For 6 crystals that contain sodium, the density of states near the Fermi level and degree of spin polarisation near the Fermi level below were calculated with LDA in FLEUR. Before these calculations, each structure was relaxed with PBE. Mean atomic mass comes from the formula, not from the calculations.

```
crystal   structure  DOS within 0.2 eV of the Fermi level (states/eV per atom)  degree of spin polarisation (%)  mean atomic mass (u)
NaDyS2         R-3m                                                      3.653                            100.0                    62
NaVS2          R-3m                                                      1.096                             96.5                    35
NaVS2           R3m                                                      1.093                             94.6                    35
NaVS2         P-3m1                                                      1.112                             92.8                    35
NaCoCuS2       P3m1                                                      0.837                             31.1                    42
NaGdGa6      P4/mmm                                                      0.531                              9.5                    75
```

The degree of spin polarisation near the Fermi level tends to be higher where the density of states near the Fermi level is higher. NaVS2 (P-3m1) runs against this: its density of states near the Fermi level is higher than that of NaVS2 (R-3m) (1.112 states/eV per atom against 1.096 states/eV per atom), but its degree of spin polarisation near the Fermi level is lower (92.8 % against 96.5 %). Mean degree of spin polarisation near the Fermi level: 94.6 % for the 3 crystals that contain vanadium, 46.9 % for the rest.